# Computed work function and net spin moment per atom of films with (100) faces

Below you will find 6 films with (100) faces with their work function and net spin moment per atom, all of them computed with vdW-DF-cx in SIESTA. The crystal structures were relaxed beforehand with a different method, PBEsol.

\begin{tabular}{lrrrr}
\hline
crystal & crystal structure & film & work function (eV) & net moment per atom (μB) \\
\hline
VPt3(100) & I4/mmm & 7.7 Å & 5.06 & 0.185 \\
TiVO4(100) & P-42\_1m & 4.6 Å & 5.02 & 0.166 \\
NaNiO2(100) & C2/m & 10.0 Å & 4.95 & 0.251 \\
CoCu(100) & C2/m & 10.1 Å & 4.87 & 0.799 \\
Fe2TeSe(100) & Pmmn & 7.8 Å & 4.40 & 0.664 \\
FeNi(100) & P4/nmm & 7.3 Å & 4.03 & 1.655 \\
\hline
\end{tabular}

The net spin moment per atom ranges from 0.166 μB for TiVO4(100) to 1.655 μB for FeNi(100). Crystals with a larger work function mostly have a smaller net spin moment per atom. This does not hold for VPt3(100) and TiVO4(100). Although VPt3(100) has a larger work function, 5.06 eV against 5.02 eV, its net spin moment per atom of 0.185 μB is larger than the 0.166 μB of TiVO4(100).